Work function and surface energy of films that contain silicon

We now look at 9 films that contain silicon. Their work function and surface energy, as given below, come from PBEsol calculations carried out in VASP.

```
crystal        crystal structure    film  work function (eV)  surface energy (J/m²)
SrSi2(11-20)           CdI2 type   7.9 Å               3.543                  0.740
CaSi2(11-20)           CdI2 type  11.6 Å               3.993                  0.865
Hf2SiC(100)               Pmn2_1   6.4 Å               4.147                  2.333
TaW3Si8(010)                Cmmm   3.9 Å               4.491                  2.577
WSiGe(100)                  Cmcm   4.6 Å               4.589                  2.131
TiTaSi4(100)                Amm2   7.1 Å               4.708                  2.011
NiRuSiGe(001)               P2_1  14.1 Å               4.748                  1.897
Si2GeC(11-20)             P6_3mc   5.1 Å               4.988                  0.799
Pt2Si(010)                  Pnma   5.5 Å               5.032                  1.820
```

The largest work function in the table belongs to Pt2Si(010) (5.032 eV). The smallest work function belongs to SrSi2(11-20) (3.543 eV). We find no clear connection between the surface energy and the work function in these crystals. The mean work function is 4.775 eV among the 3 crystals that contain germanium and 4.319 eV among the rest.